Formation energy, maximum zone-centre phonon frequency without LO shift and elastic constant C11 of crystals that contain nickel

Below you'll find the formation energy, maximum zone-centre phonon frequency without LO shift and elastic constant C11 of 20 crystals that contain nickel. Everything was calculated in UPET at the PET-OMat-S level.

| crystal | formation energy (eV/atom) | max. phonon at Γ, no LO shift (cm⁻¹) | C11 (GPa) |
|---|---|---|---|
| TiAlNiCu (P4mm) | −0.364 | 292.00 | 137 |
| Al6NiPt3 (P3m1) | −0.892 | 378.32 | 231 |
| TiNbAl2Ni4 (R-3m) | −0.532 | 309.25 | 262 |
| CoNi2Sn (Heusler) | 0.012 | 214.98 | 123 |
| ZnAl3Ni4 (P4/mmm) | −0.557 | 356.67 | 181 |
| CoNiPd (I4mm) | 0.025 | 258.07 | 317 |
| Fe5Co2Ni2Pd (P4/mmm) | 0.013 | 248.90 | 148 |
| Fe4Ni2Cu (R-3m) | 0.116 | 257.91 | 256 |
| Ni3Pd (Fm-3m) | 0.115 | 228.77 | 143 |
| Fe2Ni2AsP (R-3m) | −0.270 | 391.30 | 244 |
| Co5Ni4Pt (P3m1) | 0.033 | 289.09 | 344 |
| Cd3CoNi3Ag (P4mm) | 0.203 | 212.42 | 120 |
| MnFe2Ni7Pd2 (P4mm) | −0.092 | 271.90 | 237 |
| AlNi2PtIr4 (R-3m) | −0.060 | 407.90 | 392 |
| Al5Ni2 (R-3m) | −0.269 | 363.78 | 154 |
| Co2Ni (I4/mmm) | 0.004 | 261.08 | 337 |
| Al2Ni5Pt (R-3m) | −0.408 | 305.28 | 292 |
| In2Ni3PBr (R3m) | −0.237 | 411.62 | 111 |
| NiRuGe2 (Heusler) | −0.013 | 174.65 | 142 |
| MnGaNiSn (F-43m) | 0.132 | 167.28 | 56 |

Maximum zone-centre phonon frequency without LO shift and formation energy mostly pull in opposite directions in this table. It doesn't hold for AlNi2PtIr4 compared with Al2Ni5Pt. Its maximum zone-centre phonon frequency without LO shift is higher (407.90 cm⁻¹ against 305.28 cm⁻¹), yet its formation energy, at −0.060 eV/atom, is higher than that of Al2Ni5Pt, at −0.408 eV/atom. Of the crystals listed, 7 contain aluminium. Their maximum zone-centre phonon frequency without LO shift averages 344.74 cm⁻¹, against 260.61 cm⁻¹ for the remaining ones. In2Ni3PBr has the highest maximum zone-centre phonon frequency without LO shift here, 411.62 cm⁻¹. At the other end is MnGaNiSn, with 167.28 cm⁻¹.